### A table of maximum shift of a host atom and outward shift of the neighbours for point defects in crystals that contain selenium

The table below lists the maximum shift of a host atom and outward shift of the neighbours of 14 point defects in crystals that contain selenium. All values were calculated with Stillinger-Weber in LAMMPS 22 Jul 2025.

| crystal | crystal structure | defect | max. shift of a host atom (Å) | mean outward shift of neighbours (Å) |
|---|---|---|---|---|
| Cd5HgTeSe5 | P3m1 | Te-on-Se antisite (site 5 of 5), cell of 36 atoms | 0.126 | 0.12 |
| Zn3Cd4SeS6 | R3m | S vacancy (site 5 of 6), cell of 41 atoms | 0.105 | 0.07 |
| Zn4HgSe2S3 | R3m | Se-on-S antisite (site 3 of 3), cell of 30 atoms | 0.118 | 0.07 |
| Zn4TeSe2S | I-42m | Se-on-S antisite, cell of 32 atoms | 0.071 | 0.07 |
| Zn6TeSe3S2 | Pm | S vacancy (site 2 of 2), cell of 23 atoms | 0.101 | 0.06 |
| Cd2SeS | P3m1 | Cd vacancy (next to 3 S and 1 Se), cell of 35 atoms | 0.056 | 0.04 |
| Zn3Te2Se | I-4m2 | Zn vacancy (next to 2 Se and 2 Te), cell of 29 atoms | 0.353 | −0.09 |
| Cd6Te3Se2S | P3m1 | Se-on-Te antisite (site 3 of 3), cell of 36 atoms | 0.135 | −0.12 |
| Zn2TeSe | P-4m2 | Se-on-Te antisite, cell of 32 atoms | 0.131 | −0.13 |
| Cd3TeSeS | P3m1 | Te vacancy (site 2 of 2), cell of 35 atoms | 0.185 | −0.14 |
| Cd4Te3Se | R3m | Cd vacancy (site 1 of 2), −3% biaxial strain in the (111) plane, cell of 31 atoms | 0.458 | −0.29 |
| ZnCdSeS | R3m | Cd vacancy, cell of 27 atoms | 0.458 | −0.31 |
| ZnCd3HgSe5 | Cm | Cd vacancy (site 2 of 4), cell of 39 atoms | 0.519 | −0.33 |
| Zn2SeS | P3m1 | Zn vacancy (site 1 of 6), cell of 35 atoms | 0.385 | −0.35 |

There is a general tendency for the outward shift of the neighbours to be smaller where the maximum shift of a host atom is larger. Not every crystal fits this picture. For the Te-on-Se antisite in Cd5HgTeSe5 the maximum shift of a host atom is 0.126 Å, which is larger than the 0.056 Å of the Cd vacancy in Cd2SeS, but for the Cd vacancy in Cd2SeS the outward shift of the neighbours is 0.04 Å, and that of the Te-on-Se antisite in Cd5HgTeSe5, 0.12 Å, is larger. The outward shift of the neighbours ranges from −0.35 Å for the Zn vacancy in Zn2SeS to 0.12 Å for the Te-on-Se antisite in Cd5HgTeSe5.